The table lists the Poisson's ratio and maximum zone-centre phonon frequency without LO shift of 9 crystals that contain ruthenium, calculated with MACE-MPA-0 in MACE 0.3.16.

| crystal | structure | Poisson's ratio | max. phonon at Γ, no LO shift (cm⁻¹) |
|---|---|---|---|
| GaRu | CsCl type | 0.3006 | 178.8 |
| ZnCoRuGe | F-43m | 0.3443 | 204.6 |
| AlInCoRu | P4mm | 0.2857 | 253.8 |
| Ni3RuSiGe3 | Pm | 0.3100 | 317.8 |
| Ti2Al5Ru | P4/mmm | 0.3229 | 328.3 |
| Co3Ru2Si10 | R-3m | 0.4115 | 348.8 |
| Zr3Ru2MoSi3 | Amm2 | 0.2949 | 373.9 |
| NiRuSi2 | Pmn2_1 | 0.2799 | 424.2 |
| Ba2TaRuO6 | Fm-3m | 0.3137 | 721.3 |

Comparing maximum zone-centre phonon frequency without LO shift with Poisson's ratio across the table reveals no clear trend. In terms of maximum zone-centre phonon frequency without LO shift, Ba2TaRuO6 (721.3 cm⁻¹) and GaRu (178.8 cm⁻¹) mark the two ends of the range.